Volume per atom and effective electron mass of crystals that contain gallium from calculation

For 20 crystals that contain gallium, the volume per atom and effective electron mass given in the table were obtained from r2SCAN calculations performed with VASP 6.6.1. The column of mean atomic masses is derived from the formulas and is not a result of the calculations.

| crystal | mean atomic mass (u) | volume per atom (Å³) | electron mass (mₑ) |
|---|---|---|---|
| AlGaInSb3 (Cm) | 96 | 31.06 | 0.05 |
| AlGa3Sb4 (Cm) | 90 | 29.04 | 0.05 |
| GaIn2N3 (P3m1) | 57 | 14.23 | 0.05 |
| Al3GaIn2Sb5As (Cm) | 89 | 30.06 | 0.06 |
| Al5Ga3Sb7As (P1) | 79 | 28.46 | 0.07 |
| GaInS3 (P6_3/mmc) | 56 | 21.15 | 0.07 |
| Al3Ga2Sb5 (R3m) | 83 | 29.27 | 0.08 |
| AlGaIn6N8 (Cm) | 56 | 14.32 | 0.08 |
| AlGa3TlP5 (R3m) | 60 | 21.60 | 0.12 |
| GaInN2 (R-3m) | 53 | 11.04 | 0.26 |
| ScGa2InN4 (P2/m) | 44 | 10.74 | 0.26 |
| GaAl3N4 (Cm) | 26 | 10.65 | 0.28 |
| GaBP2 (R3m) | 36 | 15.82 | 0.31 |
| Li2GaBiO4 (P-3m1) | 45 | 13.68 | 0.32 |
| GaInAg2O4 (P2/c) | 58 | 13.35 | 0.32 |
| Li2AlGaTeSe3 (P1) | 59 | 24.79 | 0.34 |
| Sc3Al3Ga2P8 (Cmm2) | 38 | 22.49 | 0.37 |
| Sc2Al2GaN5 (C2/m) | 28 | 9.82 | 0.45 |
| Sc2GaInO6 (R-3) | 37 | 12.14 | 0.46 |
| ScAl2GaO6 (Pmma) | 26 | 9.34 | 0.50 |

The mean atomic mass tends to decrease as the effective electron mass increases, so that crystals whose effective electron mass is larger mostly show a lower mean atomic mass. Not all pairs follow the trend. For Li2AlGaTeSe3, the effective electron mass is larger than for ScGa2InN4 (0.34 mₑ against 0.26 mₑ), while the mean atomic mass of Li2AlGaTeSe3 (59 u) is higher than that of ScGa2InN4 (44 u). For the 5 crystals that contain scandium, the mean effective electron mass amounts to 0.41 mₑ, whereas the other crystals have a mean of 0.16 mₑ.